Point defects in crystals that contain aluminium with their calculated outward shift of the neighbours, gap between filled and empty levels, maximum shift of a host atom and defect formation energy

This table gives calculated outward shift of the neighbours, gap between filled and empty levels, maximum shift of a host atom and defect formation energy for 11 point defects in crystals that contain aluminium. The method is PBEsol, and the calculations were done in the unnamed code.

| crystal | crystal structure | defect | mean outward shift of neighbours (Å) | gap between filled and empty levels (eV) | max. shift of a host atom (Å) | defect formation energy (eV) |
|---|---|---|---|---|---|---|
| Al3GaO6 | Cm | Ga-on-Al antisite (site 3 of 3), cell of 30 atoms | 0.060 | 3.647 | 0.1 | 2.760 |
| Al2GaInO6 | R3 | Ga-on-Al antisite (site 2 of 2), cell of 40 atoms | 0.057 | 2.996 | 0.1 | 2.771 |
| Mg2AlInP2O10 | P2_1 | O vacancy (site 7 of 10), cell of 31 atoms | 0.071 | 2.693 | 0.6 | 3.894 |
| AlGaO3 | R32 | O vacancy (site 2 of 2), cell of 39 atoms | −0.025 | 2.451 | 0.1 | 6.237 |
| Sc2AlIn2N5 | R3m | Al-on-Sc antisite (site 2 of 2), cell of 40 atoms | −0.075 | 1.492 | 0.1 | 1.975 |
| Al5GaP6 | Cm | Ga-on-Al antisite (site 3 of 5), cell of 48 atoms | −0.004 | 1.454 | 0.0 | 0.359 |
| AlIn3N4 | P-43m | Al-on-In antisite, cell of 32 atoms | −0.207 | 0.547 | 0.2 | −2.601 |
| Al3Ga3SbAs5 | P3m1 | As vacancy (site 2 of 5), cell of 47 atoms | −0.325 | 0.000 | 0.7 | 3.564 |
| AlGa5P3N3 | P3m1 | Ga-on-Al antisite, cell of 48 atoms | 0.052 | 0.000 | 0.1 | 1.477 |
| AlIn6As7 | I-4m2 | As vacancy (site 2 of 4), cell of 27 atoms | −0.180 | 0.000 | 1.0 | 2.091 |
| AlGa2BAs4 | P3m1 | B-on-Ga antisite (site 1 of 2), cell of 32 atoms | −0.251 | 0.000 | 0.3 | 1.204 |

Of the crystals listed, 4 contain oxygen. Their mean gap between filled and empty levels is 2.947 eV, while the remaining crystals average 0.499 eV. Crystals with a larger outward shift of the neighbours tend to have a larger gap between filled and empty levels as well. Not every crystal fits. The Ga-on-Al antisite in AlGa5P3N3 has the larger outward shift of the neighbours (0.052 Å, against −0.075 Å for the Al-on-Sc antisite in Sc2AlIn2N5) but the smaller gap between filled and empty levels (0.000 eV, against 1.492 eV). Defect energies are for neutral defects, with atoms exchanged with the pure elements.